This table gives calculated values of the density of states near the Fermi level and volume per atom for 7 crystals that contain bismuth, with every calculation done in GPAW at the r2SCAN+D3(BJ) level.

| crystal | structure | DOS within 0.2 eV of the Fermi level (states/eV per atom) | volume per atom (Å³) |
|---|---|---|---|
| BiI | P6_3/mmc | 1.077 | 46.17 |
| Cd2BiCl | R3m | 0.182 | 33.65 |
| BiI | rock salt | 0.820 | 37.03 |
| BiI | CsCl type | 0.826 | 32.27 |
| TaBiP2Cl2 | P-6m2 | 0.534 | 21.02 |
| CaAuBi | half-Heusler | 0.093 | 27.02 |
| BiI | zinc blende | 1.253 | 51.88 |

Crystals with a higher density of states near the Fermi level tend to have a larger volume per atom as well, although this is a general tendency and not a strict rule. Not all crystals fit this pattern, as the case of BiI (CsCl type) and Cd2BiCl shows: the density of states near the Fermi level of BiI (CsCl type) is higher (0.826 states/eV per atom against 0.182 states/eV per atom), while its volume per atom is smaller (32.27 Å³ against 33.65 Å³). A mean density of states near the Fermi level of 0.994 states/eV per atom is found for the 4 crystals that contain iodine, against 0.270 states/eV per atom for all the others.